Crystals of the CsCl type: calculated mean nearest-neighbour distance, product of resistivity and mean free path and Drude plasma energy

Below, 12 crystals of the CsCl type are listed together with their mean nearest-neighbour distance, product of resistivity and mean free path and Drude plasma energy, which were obtained from r2SCAN calculations in the unnamed plane-wave code.

| crystal | mean nearest-neighbour distance (Å) | resistivity × mean free path (×10⁻¹⁶ Ω m²) | Drude plasma energy (eV) |
|---|---|---|---|
| BeNi | 2.24 | 7.398 | 6.5 |
| NiMo | 2.57 | 5.089 | 6.6 |
| AlPt | 2.66 | 8.063 | 8.2 |
| WMo | 2.74 | 7.513 | 7.4 |
| TaAl | 2.78 | 6.996 | 6.4 |
| ScCu | 2.80 | 9.455 | 5.5 |
| ScPt | 2.84 | 7.508 | 7.5 |
| CdAg | 2.90 | 9.023 | 9.3 |
| LiMg | 2.97 | 9.774 | 7.3 |
| YCu | 3.00 | 11.279 | 5.4 |
| YMg | 3.30 | 11.719 | 4.2 |
| NaSr | 3.93 | 16.138 | 4.7 |

The mean nearest-neighbour distance ranges from 2.24 Å for BeNi to 3.93 Å for NaSr. Crystals with a larger product of resistivity and mean free path tend to have a larger mean nearest-neighbour distance as well. Against the trend, a larger product of resistivity and mean free path is found for AlPt than for TaAl (8.063 ×10⁻¹⁶ Ω m² and 6.996 ×10⁻¹⁶ Ω m²), whereas the mean nearest-neighbour distance of AlPt is smaller: 2.66 Å, compared with 2.78 Å.